Listed are 7 crystals of space group Pnma with their density and volume per atom, as calculated with CHGNet 0.3.0 in the chgnet package. The column for mean atomic mass reflects the formula alone, not the calculations.

| crystal | density (g/cm³) | volume per atom (Å³) | mean atomic mass (u) |
|---|---|---|---|
| PdB | 9.056 | 10.7 | 59 |
| Co2Si | 7.457 | 10.8 | 49 |
| LiV2O5 | 3.205 | 12.2 | 24 |
| NaMnPO4 | 3.317 | 12.4 | 25 |
| TiNiSi | 5.622 | 13.3 | 45 |
| MnCuAs | 7.366 | 14.5 | 64 |
| CrAs | 6.892 | 15.3 | 63 |

LiV2O5 has the lowest density (3.205 g/cm³), and PdB the highest (9.056 g/cm³). Crystals with a higher mean atomic mass generally have a higher density. MnCuAs departs from this: its mean atomic mass is higher than that of PdB (64 u against 59 u), yet its density is lower (7.366 g/cm³ against 9.056 g/cm³). The lower density of MnCuAs compared with PdB comes from its larger volume per atom, 14.5 Å³ against 10.7 Å³, which outweighs the greater mass of its atoms. The tendency likewise fails for CrAs and Co2Si, since CrAs combines the higher mean atomic mass, 63 u against 49 u, with a lower density, 6.892 g/cm³ against 7.457 g/cm³. In CrAs the volume per atom is 15.3 Å³, against 10.8 Å³ in Co2Si. This difference makes CrAs less dense than Co2Si, even though its atoms are heavier.